This page collects the calculated lattice parameter a, formation energy, density and lattice parameter b of 8 crystals of space group Aem2 that contain tellurium, obtained with PET-MAD-S 1.6 in UPET 0.3.1.

| crystal | a (Å) | formation energy (eV/atom) | density (g/cm³) | b (Å) |
|---|---|---|---|---|
| Cu2HgGeTe4 | 8.6699 | -0.10 | 6.502 | 8.85 |
| GaAuGeTe4 | 8.5606 | -0.13 | 6.441 | 8.57 |
| CdCu2SnTe4 | 8.8875 | -0.23 | 5.921 | 8.89 |
| ZrCdCu2Te4 | 8.7871 | -0.40 | 5.766 | 8.86 |
| MgZnCdHgTe4 | 9.0841 | -0.62 | 5.734 | 9.08 |
| CdCu2SiTe4 | 8.5682 | -0.17 | 5.699 | 8.86 |
| GaCuTeS | 8.0108 | -0.46 | 5.318 | 7.97 |
| Al2CuAgTe4 | 8.7244 | -0.40 | 5.230 | 8.67 |

The lattice parameter a ranges from 8.0108 Å for GaCuTeS to 9.0841 Å for MgZnCdHgTe4. A larger lattice parameter b tends to go with a larger lattice parameter a.

CdCu2SiTe4 and Al2CuAgTe4 are an exception. With 8.86 Å against 8.67 Å, CdCu2SiTe4 has the larger lattice parameter b, yet its lattice parameter a of 8.5682 Å is smaller than the 8.7244 Å of Al2CuAgTe4. Averaged over the 4 crystals that contain cadmium, the lattice parameter a is 8.8317 Å. For the others it is 8.4914 Å.